The densities of states near the Fermi level of crystals that contain silicon

Below you will find 15 crystals that contain silicon. Their densities of states near the Fermi level were calculated with PBEsol, and SIESTA was the program used. For the geometry, the structures were taken as relaxed earlier with r2SCAN. Keep in mind that the mean atomic mass needs no calculation of this kind, since the formula already fixes it.

```
crystal	DOS within 0.2 eV of the Fermi level (states/eV per atom)	mean atomic mass (u)
W2Si (P-31m)	0.42	131.9
LaPt2Si2 (P4/nmm)	0.52	117.0
ZrW3Si5 (Cm)	0.39	87.0
HfVSi (P4/nmm)	0.45	85.8
Nb3Co3Si2Ge (P-6)	0.85	64.9
Ni4SiGe3 (Pm)	0.29	60.1
Ti3Co3Si2Sn (P-62m)	0.76	55.0
Zr2TiNbSi4 (Pm)	0.44	54.4
Co3Si (P6_3/mmc)	1.15	51.2
Ni3PdSi4 (Pm)	0.31	49.4
Ni2Si (P6_3/mmc)	0.57	48.5
Si3Ge2SnC2 (Pm)	0.06	46.5
NiRuSi4 (R-3m)	0.35	45.4
CoNiSi2 (Pmc2_1)	0.34	43.4
Ti4AlSi3 (I4/mmm)	0.57	37.8
```

Among these crystals, Co3Si has the highest density of states near the Fermi level (1.15 states/eV per atom). The lowest value, 0.06 states/eV per atom, is found for Si3Ge2SnC2. Comparing density of states near the Fermi level and mean atomic mass in this table, no clear relation between the two appears.